Crystals of space group P6/mmm that contain boron: elastic constant C13 and density of states near the Fermi level

For 9 crystals of space group P6/mmm that contain boron, elastic constant C13 and density of states near the Fermi level were computed at the PBEsol level using GPAW and are summarized in the table.

```
crystal,C13 (GPa),DOS within 0.2 eV of the Fermi level (states/eV per atom)
HfB2,134.6,0.10
MgB2,34.3,0.23
YB2,87.0,0.32
NbB2,193.8,0.33
TaB2,209.2,0.34
VB2,135.4,0.40
NbMoB4,213.2,0.40
WB2,277.7,0.45
MoB2,244.0,0.49
```

The elastic constant C13 ranges from 34.3 GPa for MgB2 to 277.7 GPa for WB2. In most cases the density of states near the Fermi level is higher where the elastic constant C13 is higher. For TaB2 and VB2 the trend does not hold: TaB2 has the higher elastic constant C13 (209.2 GPa, 135.4 GPa for VB2), and its density of states near the Fermi level of 0.34 states/eV per atom is lower than the 0.40 states/eV per atom of VB2. The elastic constant C13 increases steadily in the series VB2 135.4 GPa, NbB2 193.8 GPa, TaB2 209.2 GPa.